**Table: band gaps for crystals that contain lead**

I calculated the band gaps of 12 crystals that contain lead with LDA+U in SIESTA. The results are in the table. The crystal structures had been relaxed with PBE before these calculations. The mean atomic masses are taken from the formulas and were not calculated.

```
crystal,structure,mean atomic mass (u),band gap (eV)
HfSi2PbN4O2,P1,53,1.41
TiSnPb2O6,P4/mmm,68,1.80
PbTiO3,I4/mcm,61,1.93
PbTiO3,P4/mbm,61,1.98
PbTiO3,cubic perovskite,61,1.98
Ba4Ti5PbO15,P4/mmm,49,2.08
ZrTiPb2O6,P4/mmm,65,2.09
HfTiPb2O6,P4/mmm,74,2.10
PbTiO3,P4mm,61,2.27
CaTi2PbO6,I-42m,44,2.29
CaHfTiPbO6,I-4,57,2.89
CaHf2PbO6,I-42m,70,3.28
```

Of the crystals in the table, CaHf2PbO6 has the largest band gap, 3.28 eV, and HfSi2PbN4O2 the smallest band gap, 1.41 eV. I see no clear link between the band gap and the mean atomic mass here. For PbTiO3 (P4mm) and CaTi2PbO6, the band gap hardly differs (2.27 eV, 2.29 eV), while the mean atomic mass does (61 u, 44 u).